## Computed formation energy, mean nearest-neighbour distance and density for crystals that contain silicon

I calculated the formation energy, mean nearest-neighbour distance and density of 6 crystals that contain silicon with LDA in VASP, and the table below lists the results.

| crystal | structure | formation energy (eV/atom) | mean nearest-neighbour distance (Å) | density (g/cm³) |
|---|---|---|---|---|
| PdWSi | P-62m | -0.251 | 2.408 | 12.651 |
| Si3N4 | P31c | -1.464 | 1.724 | 3.205 |
| Zn2SiGeN4 | P2_1 | -0.812 | 1.830 | 5.664 |
| ZrSiGe2O6 | P4/mmm | -2.210 | 1.983 | 5.253 |
| LaY2ScSi4O14 | C2 | -3.573 | 1.732 | 4.184 |
| NbSi2 | P6_422 | -0.636 | 2.566 | 5.769 |

- Of all rows, NbSi2 shows the largest mean nearest-neighbour distance, at 2.566 Å. The smallest mean nearest-neighbour distance belongs to Si3N4, at 1.724 Å.
- I see a tendency for the mean nearest-neighbour distance to be larger where the density is higher.
- PdWSi and NbSi2 do not fit the trend: density 12.651 g/cm³ against 5.769 g/cm³, yet mean nearest-neighbour distance 2.408 Å against 2.566 Å, so the mean nearest-neighbour distance of PdWSi is smaller.
- The density hardly separates Zn2SiGeN4 from NbSi2 (5.664 g/cm³ against 5.769 g/cm³), while the mean nearest-neighbour distance does: 1.830 Å against 2.566 Å.